### Table of band gap and volume per atom for crystals of space group P3m1

Here are 12 crystals of space group P3m1. For each I give the band gap and volume per atom as I calculated them at the PBE+D3 level with SIESTA.

| crystal | band gap (eV) | volume per atom (Å³) |
|---|---|---|
| AlIn2N3 | 0.243 | 14.2 |
| MgZn3Se2S2 | 1.722 | 21.8 |
| AlGa2InP4 | 0.875 | 22.1 |
| SrGaSnH | 0.476 | 22.2 |
| GaAlAs2 | 0.721 | 23.6 |
| AlGa2InAs4 | 0.000 | 25.0 |
| CuAuIBr | 0.000 | 25.4 |
| GaInAs2 | 0.000 | 26.6 |
| AlGa2InSb4 | 0.000 | 31.3 |
| Cd2HgTe3 | 0.201 | 35.6 |
| CdI2 | 2.283 | 36.2 |
| Cd2PbTe3 | 1.074 | 39.1 |

Split by whether they contain cadmium, the crystals give mean band gaps of 1.186 eV (those 3) and 0.449 eV (the rest). As far as I can tell, knowing the band gap of a crystal in this set tells you little about its volume per atom.